We look at 17 crystals of space group Pm. Their mean nearest-neighbour distance and formation energy were calculated with PBEsol. The code was SIESTA. Mean atomic mass comes from the formula alone. No calculation is needed.

```
crystal,mean nearest-neighbour distance (Å),formation energy (eV/atom),mean atomic mass (u)
SiGe5Sb8,2.675,0.27,97.52
GaIn5SbAs4P,2.597,-0.17,91.35
AlIn5SbAs4P,2.595,-0.20,87.79
Al2RhRu,2.568,-0.89,64.49
HfTiNb2Si4,2.507,-0.77,65.56
Hf2V2Si3Ge,2.494,-0.56,76.97
Ti4Ni4PtSiGe2,2.416,-0.70,66.22
CoNiPd2Ge4,2.404,-0.33,77.62
Ni2PdPtSi2Ge2,2.395,-0.47,77.54
NiPd2PtSi4,2.381,-0.61,72.37
Al3Ga4InP8,2.381,-0.42,45.15
CoNi3Si2Ge2,2.295,-0.44,54.56
Hf3Nb2Mo3N8,2.204,-1.34,70.07
In3Ag5O4,2.130,-0.38,78.98
Mg3Cd5O8,2.079,-1.74,47.68
Mg3Zn5O8,1.951,-2.07,32.99
Si4GeSnN8,1.770,-0.85,29.70
```

SiGe5Sb8 has the highest formation energy, at 0.27 eV/atom. Mg3Zn5O8 has the lowest, at −2.07 eV/atom. Formation energy and mean atomic mass tend to go together. Where the formation energy is higher, the mean atomic mass is usually higher too. Al3Ga4InP8 and Hf3Nb2Mo3N8 are one exception. The formation energy of Al3Ga4InP8 is higher (−0.42 eV/atom against −1.34 eV/atom). But its mean atomic mass is lower (45.15 u against 70.07 u). 3 crystals here contain oxygen. Their mean formation energy is −1.40 eV/atom. For the others, it is −0.53 eV/atom.